**Lattice parameter a and density across crystals of space group I4_1/amd that contain aluminium**

What follows are the calculated lattice parameter a and density of 10 crystals of space group I4_1/amd that contain aluminium. The method was PET-OMat-S, and the program was UPET 0.3.1. The mean atomic mass is not a computed result. It follows directly from each formula.

| crystal | mean atomic mass (u) | a (Å) | density (g/cm³) |
|---|---|---|---|
| Mn2AlO4 | 28.7 | 6.0849 | 4.368 |
| Al | 27.0 | 5.3049 | 2.320 |
| YAlN2 | 36.0 | 4.7279 | 4.977 |
| InAlN2 | 42.5 | 4.4634 | 6.491 |
| ScAlN2 | 25.0 | 4.3971 | 4.089 |
| Al2N | 22.7 | 4.2508 | 3.288 |
| GaAlN2 | 31.2 | 4.1668 | 5.697 |
| AlAg | 67.4 | 4.0662 | 6.612 |
| TiAl2 | 33.9 | 3.9612 | 3.539 |
| LiAlO2 | 16.5 | 3.9049 | 3.410 |

In this table, the lattice parameter a and the mean atomic mass show no clear relation. Of all the crystals here, Mn2AlO4 has the largest lattice parameter a, at 6.0849 Å. LiAlO2 has the smallest, at 3.9049 Å.